## Volume per atom and band gap for a set of crystals that contain lanthanum

For 10 crystals that contain lanthanum I calculated the volume per atom and band gap with PBE, running the calculations in the unnamed code. The table lists the results. The column with the mean atomic mass comes from the formulas, not from the calculations.

```
crystal	volume per atom (Å³)	mean atomic mass (u)	band gap (eV)
NaLa (WC type)	35.79	81.0	0.00
LaHfO (P-6m2)	21.78	111.1	0.00
La2Zr2O (P4/mmm)	33.83	95.3	0.00
LaLu2N3 (P-3m1)	15.10	88.5	0.00
La3Hf2C4 (P6/mmm)	28.66	91.3	0.00
LaAgS2 (Pmmn)	23.39	77.7	1.42
La2NbO5 (I4/m)	15.79	56.3	1.68
LaN (P4/nmm)	18.67	76.5	1.69
La2O3 (P4mm)	19.48	65.2	1.97
LaTlCl4 (R-3m)	31.85	80.8	3.45
```

Most crystals with a larger band gap come out with a lower mean atomic mass. Compare LaTlCl4 with La2NbO5. With 3.45 eV against 1.68 eV, LaTlCl4 has a larger band gap, yet its mean atomic mass of 80.8 u is higher than the 56.3 u of La2NbO5.